## Bulk modulus, Debye temperature and formation energy across crystals of space group Fmmm

Here are 8 crystals of space group Fmmm. Their bulk modulus, Debye temperature and formation energy were calculated with PBE in VASP. The mean atomic mass needs no calculation, just the formula.

```
crystal	bulk modulus (GPa)	elastic Debye temperature (K)	mean atomic mass (u)	formation energy (eV/atom)
Ba2Hf2S3O3	103.8	385.5	77.6	-2.5174
NbW2	256.7	349.1	153.5	-0.0573
WMo2	274.3	412.6	125.2	0.0013
TaW2	266.1	320.5	182.9	-0.0665
Ta2Mo	212.4	280.7	152.6	-0.0683
NbMo2	230.1	416.9	94.9	-0.0741
TaMo2	239.2	368.4	124.3	-0.0862
TiW2	226.2	324.9	138.5	-0.0220
```

- The highest Debye temperature belongs to NbMo2 (416.9 K) and the lowest to Ta2Mo (280.7 K).
- A higher Debye temperature usually goes with a lower mean atomic mass.
- An exception: NbW2 has a higher Debye temperature than Ta2Mo (349.1 K, 280.7 K), and still its mean atomic mass is higher (153.5 u, 152.6 u).
- Mean Debye temperature: 323.2 K for the 3 crystals that contain tantalum, 377.8 K for the others.
- With almost equal Debye temperature (320.5 K and 324.9 K), TaW2 and TiW2 still differ clearly in mean atomic mass (182.9 u and 138.5 u).